## Summary of band gaps in crystals of space group Cmcm

The table lists band gaps for 10 crystals of space group Cmcm, calculated with GLLB-SC in GPAW. Relaxation of the structures was done earlier with r2SCAN. Only the mean atomic mass is not a calculated quantity, as it is set by the formula.

| crystal | mean atomic mass (u) | band gap (eV) |
|---|---|---|
| TlPbI3 | 158.46 | 3.662 |
| InI | 120.86 | 2.109 |
| InBr | 97.36 | 1.871 |
| AgBr | 93.89 | 1.006 |
| InCl | 75.13 | 2.158 |
| BaWO4 | 64.19 | 3.916 |
| NaBr | 51.45 | 7.575 |
| TaVO5 | 44.56 | 2.384 |
| Na2SeO4 | 26.99 | 6.880 |
| NaBF4 | 18.30 | 14.642 |

- NaBF4 shows the largest band gap here (14.642 eV), while AgBr shows the smallest (1.006 eV).
- Crystals whose band gap is larger tend to have a lower mean atomic mass.
- This does not hold for TlPbI3 and AgBr. Although TlPbI3 has the larger band gap (3.662 eV against 1.006 eV), its mean atomic mass of 158.46 u is higher than the 93.89 u of AgBr.
- Likewise, BaWO4 has a larger band gap than TaVO5 (3.916 eV versus 2.384 eV) but a higher mean atomic mass (64.19 u versus 44.56 u).
- The band gap is not monotonic down the group (InCl 2.158 eV, InBr 1.871 eV, InI 2.109 eV).